**Computed mean nearest-neighbour distance and density for crystals of three elements**

The entries in the table are the mean nearest-neighbour distance and density of 9 crystals of three elements, computed with r2SCANh in the unnamed code. The mean atomic mass is simply obtained from the formula, whereas the other values come from the calculations.

```json
[
  {"crystal": "GaInTe2", "structure": "I4/mcm", "mean nearest-neighbour distance (Å)": 2.831, "mean atomic mass (u)": 109.94, "density (g/cm³)": 5.92},
  {"crystal": "AlInTe2", "structure": "I4/mcm", "mean nearest-neighbour distance (Å)": 2.821, "mean atomic mass (u)": 99.25, "density (g/cm³)": 5.28},
  {"crystal": "GeSnSe4", "structure": "I-4", "mean nearest-neighbour distance (Å)": 2.389, "mean atomic mass (u)": 84.54, "density (g/cm³)": 4.65},
  {"crystal": "MgWS4", "structure": "P2/c", "mean nearest-neighbour distance (Å)": 2.316, "mean atomic mass (u)": 56.06, "density (g/cm³)": 4.56},
  {"crystal": "AgSi2P3", "structure": "Cm", "mean nearest-neighbour distance (Å)": 2.260, "mean atomic mass (u)": 42.83, "density (g/cm³)": 3.68},
  {"crystal": "CuSi2P3", "structure": "Imm2", "mean nearest-neighbour distance (Å)": 2.233, "mean atomic mass (u)": 35.44, "density (g/cm³)": 3.30},
  {"crystal": "Gd3GaO6", "structure": "R3", "mean nearest-neighbour distance (Å)": 2.094, "mean atomic mass (u)": 63.75, "density (g/cm³)": 7.86},
  {"crystal": "Nb6PbO16", "structure": "Amm2", "mean nearest-neighbour distance (Å)": 1.959, "mean atomic mass (u)": 44.37, "density (g/cm³)": 5.72},
  {"crystal": "MgWO4", "structure": "P2/c", "mean nearest-neighbour distance (Å)": 1.865, "mean atomic mass (u)": 45.36, "density (g/cm³)": 6.95}
]
```

Of the crystals listed, GaInTe2 has the largest mean nearest-neighbour distance, 2.831 Å, and MgWO4 the smallest, 1.865 Å. If the crystals are compared in pairs, the one with the higher mean atomic mass mostly has the larger mean nearest-neighbour distance too. MgWO4 and CuSi2P3 go against this trend. MgWO4 has the higher mean atomic mass of the two (45.36 u against 35.44 u), yet its mean nearest-neighbour distance, 1.865 Å, is smaller than that of CuSi2P3, 2.233 Å.